### Crystals that contain sodium and their calculated volume per atom, minimum optical phonon frequency and maximum zone-centre phonon frequency without LO shift

For 6 crystals that contain sodium, the volume per atom, minimum optical phonon frequency and maximum zone-centre phonon frequency without LO shift were calculated with PBEsol+D4 using the unnamed code, and the results are collected in the table below. The column for the mean atomic mass is derived from the formula of each crystal rather than from the calculations.

| crystal | structure | mean atomic mass (u) | volume per atom (Å³) | min. optical phonon at Γ (cm⁻¹) | max. phonon at Γ, no LO shift (cm⁻¹) |
|---|---|---|---|---|---|
| KNa2AuO2 | I4mm | 52.34 | 17.860 | 99 | 589.9 |
| Na3Bi | P6_3/mmc | 69.49 | 30.125 | 33 | 187.0 |
| KNa2LiO2 | I4mm | 20.67 | 16.058 | 51 | 863.3 |
| KNa2AgO2 | I4mm | 37.49 | 17.906 | 87 | 539.4 |
| Na3As | P6_3/mmc | 35.97 | 24.375 | 61 | 214.5 |
| Na3Sb | P6_3/mmc | 47.68 | 28.445 | 45 | 202.2 |

The volume per atom ranges from 16.058 Å³ for KNa2LiO2 to 30.125 Å³ for Na3Bi. When the crystals are sorted by volume per atom, their order is exactly the reverse of that obtained by sorting by maximum zone-centre phonon frequency without LO shift. As one element is replaced by its heavier group neighbours (Na3As 24.375 Å³, Na3Sb 28.445 Å³, Na3Bi 30.125 Å³), the volume per atom grows steadily.